## Calculated density of states near the Fermi level and Fermi velocity for crystals that contain nitrogen

The table below lists density of states near the Fermi level and Fermi velocity for 9 crystals that contain nitrogen, calculated with LDA in FLEUR. All structures had been relaxed with rev-vdW-DF2 before these calculations. The mean atomic mass is not a calculated result. It follows from the formula.

| crystal | structure | DOS within 0.2 eV of the Fermi level (states/eV per atom) | mean atomic mass (u) | mean Fermi velocity (×10⁵ m/s) |
|---|---|---|---|---|
| BN | WC type | 0.22 | 12 | 8.648 |
| B2PN | P-3m1 | 0.29 | 17 | 9.633 |
| FeBN2 | P-6m2 | 0.42 | 24 | 3.255 |
| FeBPN | P-6m2 | 0.63 | 28 | 2.934 |
| CoN2 | CdI2 type | 0.86 | 29 | 3.161 |
| RuBPN | P-6m2 | 0.55 | 39 | 3.032 |
| B2SbN | P-3m1 | 0.30 | 39 | 9.375 |
| BSbN2 | R3m | 0.24 | 40 | 4.777 |
| SnPbNF | Pmm2 | 0.21 | 90 | 4.226 |

Fermi velocity and density of states near the Fermi level tend to move in opposite directions: where Fermi velocity is higher, density of states near the Fermi level is usually lower. Compare B2PN and SnPbNF: B2PN has the higher Fermi velocity (9.633 ×10⁵ m/s, 4.226 ×10⁵ m/s), yet its density of states near the Fermi level of 0.29 states/eV per atom is higher than that of SnPbNF, 0.21 states/eV per atom. Values of Fermi velocity range from 2.934 ×10⁵ m/s for FeBPN to 9.633 ×10⁵ m/s for B2PN.